### Record of density and volume per atom for crystals of space group R-3m that contain copper

Runs in LAMMPS with MEAM gave the density and volume per atom of the 9 crystals of space group R-3m that contain copper listed in the table. The column for mean atomic mass came from the chemical formula alone, not from any calculation.

| crystal | mean atomic mass (u) | density (g/cm³) | volume per atom (Å³) |
|---|---|---|---|
| CuPt | 129.3 | 15.5 | 13.82 |
| Cu6Pt | 82.3 | 10.9 | 12.51 |
| ZrCu | 77.4 | 7.1 | 18.11 |
| Cu | 63.5 | 8.9 | 11.80 |
| CoCu3 | 62.4 | 8.9 | 11.68 |
| NiCu3 | 62.3 | 9.0 | 11.56 |
| Co2Cu3 | 61.7 | 8.8 | 11.63 |
| Ni2Cu3 | 61.6 | 9.0 | 11.43 |
| NiCu | 61.1 | 8.9 | 11.34 |

The table showed a tendency for the mean atomic mass to be higher in crystals whose volume per atom was larger. One case ran the other way: ZrCu, with the larger volume per atom (18.11 Å³ against 13.82 Å³ for CuPt), had a mean atomic mass of 77.4 u, lower than the 129.3 u of CuPt. ZrCu came out with the largest volume per atom (18.11 Å³), while NiCu had the smallest volume per atom (11.34 Å³).